This table covers 11 point defects in crystals that contain germanium. For each crystal it gives maximum shift of a host atom, outward shift of the neighbours and defect formation energy, as calculated with PBEsol in GPAW 26.7.0.

```json
[
  {"crystal": "SiGe", "crystal structure": "Pmma", "defect": "Ge-on-Si antisite, +3% biaxial strain in the (010) plane, cell of 32 atoms", "max. shift of a host atom (Å)": 0.043, "mean outward shift of neighbours (Å)": 0.04, "defect formation energy (eV)": -0.14},
  {"crystal": "GeSeS", "crystal structure": "–", "defect": "Se vacancy, sheet, cell of 35 atoms", "max. shift of a host atom (Å)": 0.257, "mean outward shift of neighbours (Å)": 0.26, "defect formation energy (eV)": 0.07},
  {"crystal": "Si3GeC2", "crystal structure": "C222", "defect": "Ge-on-Si antisite (next to 3 C and 1 Ge), cell of 24 atoms", "max. shift of a host atom (Å)": 0.085, "mean outward shift of neighbours (Å)": 0.07, "defect formation energy (eV)": 0.75},
  {"crystal": "Li2Ga2SiGe", "crystal structure": "P-4m2", "defect": "Ge-on-Ga antisite, cell of 24 atoms", "max. shift of a host atom (Å)": 0.047, "mean outward shift of neighbours (Å)": 0.03, "defect formation energy (eV)": 0.80},
  {"crystal": "YTiGe", "crystal structure": "P4/nmm", "defect": "Y-on-Ti antisite, cell of 24 atoms", "max. shift of a host atom (Å)": 0.112, "mean outward shift of neighbours (Å)": 0.11, "defect formation energy (eV)": 0.87},
  {"crystal": "Ge3Sn", "crystal structure": "R3m", "defect": "Sn vacancy, cell of 27 atoms", "max. shift of a host atom (Å)": 0.701, "mean outward shift of neighbours (Å)": -0.58, "defect formation energy (eV)": 1.97},
  {"crystal": "Ti4Si3Ge", "crystal structure": "Fmmm", "defect": "Si vacancy (next to 2 Ge, 2 Si and 8 Ti), cell of 31 atoms", "max. shift of a host atom (Å)": 0.062, "mean outward shift of neighbours (Å)": -0.02, "defect formation energy (eV)": 2.17},
  {"crystal": "GeTe", "crystal structure": "rock salt", "defect": "Te vacancy, cell of 31 atoms", "max. shift of a host atom (Å)": 0.044, "mean outward shift of neighbours (Å)": -0.04, "defect formation energy (eV)": 2.20},
  {"crystal": "Si11Ge5", "crystal structure": "Pm", "defect": "Si vacancy (site 1 of 11), cell of 31 atoms", "max. shift of a host atom (Å)": 0.337, "mean outward shift of neighbours (Å)": -0.24, "defect formation energy (eV)": 2.38},
  {"crystal": "Si4GeSnC4", "crystal structure": "P3m1", "defect": "C vacancy (site 3 of 4), cell of 29 atoms", "max. shift of a host atom (Å)": 0.834, "mean outward shift of neighbours (Å)": -0.17, "defect formation energy (eV)": 2.66},
  {"crystal": "Si5GeN8", "crystal structure": "Pm", "defect": "N vacancy (site 8 of 8), cell of 27 atoms", "max. shift of a host atom (Å)": 0.050, "mean outward shift of neighbours (Å)": -0.04, "defect formation energy (eV)": 5.48}
]
```

Crystals with a larger outward shift of the neighbours mostly have a lower defect formation energy. The rule has exceptions. One exception is the N vacancy in Si5GeN8. Its outward shift of the neighbours of −0.04 Å exceeds the −0.58 Å of the Sn vacancy in Ge3Sn. Its defect formation energy, 5.48 eV, is nevertheless higher than the 1.97 eV of the Sn vacancy in Ge3Sn.

The Y-on-Ti antisite in YTiGe and the Ge-on-Si antisite in SiGe likewise run against the tendency. The outward shift of the neighbours of the Y-on-Ti antisite in YTiGe, 0.11 Å, is larger than that of the Ge-on-Si antisite in SiGe, 0.04 Å. The defect formation energy of the Y-on-Ti antisite in YTiGe, 0.87 eV, is still higher than that of the Ge-on-Si antisite in SiGe, −0.14 eV. The outward shift of the neighbours is largest for the Se vacancy in GeSeS (0.26 Å). It is smallest for the Sn vacancy in Ge3Sn (−0.58 Å).

The energies are for neutral defects. Exchange of atoms is with the pure elements.